With PBE in Quantum ESPRESSO 7.5, the surface energy and mean nearest-neighbour distance were calculated for 8 films with (001) faces, and the table collects the results.

```
crystal       crystal structure    film  surface energy (J/m²)  mean nearest-neighbour distance (Å)
WO2(001)                 rutile   4.1 Å                   1.71                               1.9620
HfO2(001)                rutile   8.1 Å                   1.98                               2.0105
Al2Ni(001)                 Immm  12.0 Å                   1.59                               2.5629
AlCu5(001)                 P2/m  19.0 Å                   1.36                               2.5657
Pt(001)                     fcc   6.0 Å                   1.86                               2.7633
Ti(001)                     fcc  10.3 Å                   1.59                               2.8052
CsAgCl2(001)               Cmcm   8.7 Å                   0.11                               2.8096
Au2Pd(001)               I4/mmm  12.1 Å                   0.98                               2.8290
```

At the extremes of mean nearest-neighbour distance stand Au2Pd(001) with 2.8290 Å and WO2(001) with 1.9620 Å. The surface energy and the mean nearest-neighbour distance tend to move in opposite directions across the table. A counterexample is Pt(001), whose surface energy of 1.86 J/m² is higher than the 1.59 J/m² of Al2Ni(001), while its mean nearest-neighbour distance, 2.7633 Å, is larger than the 2.5629 Å found for Al2Ni(001).